Crystals that contain phosphorus: volume per atom and density

This section reports the volume per atom and density of 9 crystals that contain phosphorus. The values were computed at the PBE level using VASP. The column of mean atomic masses is derived from the formula, not from the calculations.

| crystal | volume per atom (Å³) | density (g/cm³) | mean atomic mass (u) |
|---|---|---|---|
| Ga4As3P (Amm2) | 23.00 | 4.8 | 66.83 |
| YP (zinc blende) | 31.10 | 3.2 | 59.94 |
| Ga2P (P-4m2) | 20.10 | 4.7 | 56.81 |
| Ga2P (P6_3/mmc) | 17.68 | 5.3 | 56.81 |
| Sb2P3H (P6/mmm) | 20.48 | 4.6 | 56.24 |
| GaP (P4_32_12) | 20.53 | 4.1 | 50.35 |
| SiP5 (Cm) | 16.77 | 3.0 | 30.49 |
| Si2P (P6/mmm) | 15.80 | 3.1 | 29.05 |
| LiPS3 (I4mm) | 22.23 | 2.0 | 26.82 |

Where the mean atomic mass is higher, the density is mostly higher too. YP and Sb2P3H run against this tendency. YP has the higher mean atomic mass (59.94 u against 56.24 u), yet its density is lower (3.2 g/cm³ against 4.6 g/cm³). Density is the mean atomic mass divided by the volume per atom. The atoms of YP are heavier than those of Sb2P3H. They also take up more room, with 31.10 Å³ against 20.48 Å³. The gain in volume is larger than the gain in mass, so YP is the less dense of the two. The density ranges from 2.0 g/cm³ for LiPS3 to 5.3 g/cm³ for Ga2P (P6_3/mmc).